Calculated distance to the site's neighbours and gap between filled and empty levels: selenium-doped crystals

Here you find 10 selenium-doped crystals. For each of them, the distance to the site's neighbours and gap between filled and empty levels were calculated with r2SCAN in the unnamed plane-wave code, and the table shows the results.

| crystal | crystal structure | defect | mean distance to neighbours (Å) | gap between filled and empty levels (eV) |
|---|---|---|---|---|
| In6As5P | P3m1 | Se-doped, cell of 48 atoms | 2.7560 | 0.00 |
| CaMoO4 | I4_1/a | Se-doped, cell of 24 atoms | 2.2871 | 2.22 |
| Ga3In4AsP6 | Cm | Se-doped, cell of 28 atoms | 2.6531 | 0.00 |
| Mg2PN3 | Cmc2_1 | Se-doped, cell of 36 atoms | 2.2281 | 0.62 |
| Li7TaO6 | R3 | Se-doped, cell of 56 atoms | 2.3832 | 3.85 |
| YGaO3 | P6_3cm | Se-doped, cell of 30 atoms | 2.2827 | 2.77 |
| In7As4P3 | R3 | Se-doped, cell of 28 atoms | 2.7490 | 0.00 |
| ZnTe | P6_422 | Se-doped, cell of 24 atoms | 2.5493 | 0.92 |
| Ga5As4P | Cm | Se-doped, cell of 50 atoms | 2.5578 | 0.00 |
| Sc2O3 | C2/m | Se-doped, cell of 45 atoms | 2.5137 | 2.98 |

The largest distance to the site's neighbours in the table belongs to Se-doped In6As5P and the smallest distance to the site's neighbours to Se-doped Mg2PN3. If you compare the distance to the site's neighbours and the gap between filled and empty levels column, you will see that a larger distance to the site's neighbours mostly goes with a smaller gap between filled and empty levels.

Se-doped Sc2O3 and Se-doped Mg2PN3 go against this tendency. The distance to the site's neighbours is 2.5137 Å for Se-doped Sc2O3 and 2.2281 Å for Se-doped Mg2PN3, so it is larger for Se-doped Sc2O3, but the gap between filled and empty levels of Se-doped Sc2O3 is larger: 2.98 eV compared with 0.62 eV. Likewise, Se-doped Li7TaO6 has a larger distance to the site's neighbours than Se-doped YGaO3 (2.3832 Å and 2.2827 Å), although the gap between filled and empty levels of Se-doped Li7TaO6, 3.85 eV, is larger than the 2.77 eV found for Se-doped YGaO3. The 3 crystals that contain indium have a mean distance to the site's neighbours of 2.7194 Å, the others one of 2.4003 Å.